### Films that contain magnesium: electron affinity and mean nearest-neighbour distance

None of the values in this table are measured. The electron affinity and mean nearest-neighbour distance of these 12 films that contain magnesium come from HSE06 calculations carried out in the unnamed plane-wave code.

```
crystal            crystal structure    film  electron affinity (eV)  mean nearest-neighbour distance (Å)
MgNiO3(0001)                     R-3  13.5 Å                   5.324                               1.8630
MgAg2GeTe4(100)                I-42m  15.8 Å                   5.259                               2.6469
MgHgS2(010)                       Cm  10.3 Å                   3.986                               2.4364
MgTe(11-20)                NiAs type  12.5 Å                   3.836                               2.8628
MgZn2Hg2Te5(100)               I-4m2   8.9 Å                   3.798                               2.6858
MgZn2P2(11-20)                 P-3m1   9.8 Å                   3.665                               2.4514
Mg2Zn2HgSe5(100)               I-4m2   6.2 Å                   3.658                               2.4874
Mg2Cd3Te3Se2(010)                 Cm   4.5 Å                   3.117                               2.6032
Ba2MgAs2(100)                 Cmc2_1   6.8 Å                   2.885                               2.8496
SrMg2As2(10-11)                P-3m1   6.8 Å                   2.059                               2.7252
Mg2C(111)               antifluorite  12.5 Å                   1.871                               2.3425
MgCN2(11-20)                P6_3/mmc   8.1 Å                   1.640                               1.4420
```

In this table there is no clear relation between mean nearest-neighbour distance and electron affinity. The mean nearest-neighbour distance runs from 1.4420 Å for MgCN2(11-20) up to 2.8628 Å for MgTe(11-20). A similar mean nearest-neighbour distance does not mean a similar electron affinity. For MgAg2GeTe4(100) the values are 2.6469 Å and 5.259 eV, for Mg2Cd3Te3Se2(010) they are 2.6032 Å and 3.117 eV.